# Calculated distance to the site's neighbours, density of states near the Fermi level and change in volume per atom of germanium-doped crystals

In the table, calculated values of the distance to the site's neighbours, density of states near the Fermi level and change in volume per atom are given for 8 germanium-doped crystals. The calculations were performed with GPAW at the PBE level.

| crystal | crystal structure | defect | mean distance to neighbours (Å) | DOS within 0.4 eV of the Fermi level (states/eV per atom) | change in volume (%) |
|---|---|---|---|---|---|
| AlInB2P4 | R3m | Ge-doped, cell of 32 atoms | 2.4273 | 0.105 | 3.737 |
| NiAsSe | P2_13 | Ge-doped, cell of 24 atoms | 2.4616 | 0.488 | -0.245 |
| GaCo | CsCl type | Ge-doped, cell of 32 atoms | 2.4658 | 0.599 | 0.196 |
| Ga2Pt | I4/mmm | Ge-doped, −0.8% biaxial strain in the (001) plane, cell of 24 atoms | 2.5916 | 0.404 | 0.443 |
| Li4Ga2PdPt | R3m | Ge-doped, cell of 32 atoms | 2.6093 | 0.328 | -0.199 |
| NaSn2As2 | R-3m | Ge-doped, cell of 35 atoms | 2.7226 | 0.301 | 0.271 |
| Hf3As2S3 | P-62m | Ge-doped, cell of 24 atoms | 2.8905 | 0.234 | -0.092 |
| Ga3Te4 | Fd-3m | Ge-doped, cell of 28 atoms | 2.9410 | 0.320 | 0.459 |

No systematic dependence of the distance to the site's neighbours on the density of states near the Fermi level can be discerned from these data.